**Computed band gap and ionisation energy for films with (010) faces**

The table below lists the band gap and ionisation energy of 10 films with (010) faces, as calculated with revPBE+D3(BJ) in CP2K. These calculations were based on structures that had earlier been relaxed with PBEsol.

```json
[
  {"crystal": "GeTe2O6(010)", "crystal structure": "P2_1/c", "film": "13.8 Å", "band gap (eV)": 2.5, "ionisation energy (eV)": 6.59},
  {"crystal": "GaAlP2(010)", "crystal structure": "Pmc2_1", "film": "6.7 Å", "band gap (eV)": 1.9, "ionisation energy (eV)": 5.49},
  {"crystal": "MgZnO2(010)", "crystal structure": "Pmc2_1", "film": "5.6 Å", "band gap (eV)": 2.1, "ionisation energy (eV)": 5.30},
  {"crystal": "Ga2Se3(010)", "crystal structure": "–", "film": "12 Å, Se at the surface", "band gap (eV)": 1.3, "ionisation energy (eV)": 5.27},
  {"crystal": "AlGaBP3(010)", "crystal structure": "Imm2", "film": "3.6 Å", "band gap (eV)": 1.3, "ionisation energy (eV)": 5.19},
  {"crystal": "Ga3InAs2P2(010)", "crystal structure": "Cm", "film": "8.0 Å", "band gap (eV)": 1.2, "ionisation energy (eV)": 4.99},
  {"crystal": "SiGeSn(010)", "crystal structure": "Cm", "film": "4.2 Å, H-capped", "band gap (eV)": 2.0, "ionisation energy (eV)": 4.98},
  {"crystal": "AlIn4Sb2P3(010)", "crystal structure": "Cm", "film": "6.4 Å", "band gap (eV)": 0.5, "ionisation energy (eV)": 4.97},
  {"crystal": "RbBSe3(010)", "crystal structure": "P2_1/c", "film": "18.4 Å", "band gap (eV)": 1.7, "ionisation energy (eV)": 3.63},
  {"crystal": "CaMgSi(010)", "crystal structure": "Pnma", "film": "8.8 Å", "band gap (eV)": 0.3, "ionisation energy (eV)": 3.43}
]
```

On the whole, where the ionisation energy was higher, the band gap was larger too. One exception was Ga2Se3(010), whose ionisation energy of 5.27 eV was higher than the 4.98 eV of SiGeSn(010), while its band gap, 1.3 eV, was smaller than that of SiGeSn(010), 2.0 eV. In the comparison of Ga3InAs2P2(010) with RbBSe3(010), the tendency did not hold either. Ga3InAs2P2(010) reached the higher ionisation energy of the two (4.99 eV versus 3.63 eV), yet its band gap (1.2 eV) was smaller than that of RbBSe3(010) (1.7 eV).